For 9 crystals that contain magnesium, we calculate the volume per atom, minimum direct gap and minimum optical phonon frequency with PW91, running the calculations in SIESTA, and collect the results in the table below.

```json
[
  {"crystal": "MgSiO3 (R-3)", "volume per atom (Å³)": 9.1, "minimum direct gap (eV)": 5.8, "min. optical phonon at Γ (cm⁻¹)": 267.2},
  {"crystal": "Mg2ZnCdO4 (P4/mmm)", "volume per atom (Å³)": 11.1, "minimum direct gap (eV)": 2.0, "min. optical phonon at Γ (cm⁻¹)": 108.3},
  {"crystal": "MgZnIn4O8 (F-43m)", "volume per atom (Å³)": 13.4, "minimum direct gap (eV)": 1.4, "min. optical phonon at Γ (cm⁻¹)": 79.6},
  {"crystal": "Mg2Si (antifluorite)", "volume per atom (Å³)": 21.8, "minimum direct gap (eV)": 1.9, "min. optical phonon at Γ (cm⁻¹)": 250.5},
  {"crystal": "Mg3As2 (P-3m1)", "volume per atom (Å³)": 22.0, "minimum direct gap (eV)": 0.8, "min. optical phonon at Γ (cm⁻¹)": 99.8},
  {"crystal": "Mg2Ge (antifluorite)", "volume per atom (Å³)": 22.3, "minimum direct gap (eV)": 1.0, "min. optical phonon at Γ (cm⁻¹)": 208.6},
  {"crystal": "Mg3Sb2 (P-3m1)", "volume per atom (Å³)": 26.9, "minimum direct gap (eV)": 1.1, "min. optical phonon at Γ (cm⁻¹)": 69.8},
  {"crystal": "Mg3TeSeS (P3m1)", "volume per atom (Å³)": 28.4, "minimum direct gap (eV)": 1.5, "min. optical phonon at Γ (cm⁻¹)": 68.1},
  {"crystal": "Mg2TeS (P-4m2)", "volume per atom (Å³)": 28.7, "minimum direct gap (eV)": 2.0, "min. optical phonon at Γ (cm⁻¹)": 78.5}
]
```

Mg2TeS has the largest volume per atom in the table, 28.7 Å³, while MgSiO3 has the smallest, 9.1 Å³. Crystals with a larger volume per atom mostly have a lower minimum optical phonon frequency. With a volume per atom of 22.3 Å³, Mg2Ge outranks MgZnIn4O8 at 13.4 Å³. Its minimum optical phonon frequency, however, comes out higher: 208.6 cm⁻¹ for Mg2Ge against 79.6 cm⁻¹ for MgZnIn4O8. On average, the volume per atom comes to 11.2 Å³ for the 3 crystals that contain oxygen and to 25.0 Å³ for the rest. The volume per atom barely separates Mg2Si (21.8 Å³) from Mg3As2 (22.0 Å³). The minimum optical phonon frequency does, with 250.5 cm⁻¹ against 99.8 cm⁻¹.